Point defects in crystals that contain caesium: calculated distance to the site's neighbours and gap between filled and empty levels

This section collects the distance to the site's neighbours and gap between filled and empty levels of 11 point defects in crystals that contain caesium. Every value was obtained from r2SCAN calculations carried out in VASP 6.6.1.

```
crystal     crystal structure                      defect  mean distance to neighbours (Å)  gap between filled and empty levels (eV)
CsCdF3       cubic perovskite  Hg-doped, cell of 35 atoms                           2.3071                                     3.306
CsO                      Immm   S-doped, cell of 32 atoms                           1.6851                                     2.051
Cs2TeI6                 Fm-3m  Se-doped, cell of 36 atoms                           2.8324                                     1.388
Cs2AgBiBr6              Fm-3m  Sb-doped, cell of 40 atoms                           2.8072                                     1.327
Cs2IF                  P4/mbm  Te-doped, cell of 32 atoms                           4.1758                                     1.141
Cs3TaO8                 I-42m   F-doped, cell of 24 atoms                           2.0182                                     1.024
CsLi3S2                 P-3m1  As-doped, cell of 36 atoms                           2.4700                                     0.000
Cs2MgZnF6               Fm-3m  Sb-doped, cell of 40 atoms                           2.3681                                     0.000
CsSbO3       cubic perovskite   W-doped, cell of 40 atoms                           1.9666                                     0.000
CsMnF3       cubic perovskite  Cu-doped, cell of 30 atoms                           2.1587                                     0.000
CsGeI3                    R3m                     8.33% S                           2.3927                                     0.000
```

The gap between filled and empty levels and the distance to the site's neighbours do not appear to be related in any consistent way for these crystals.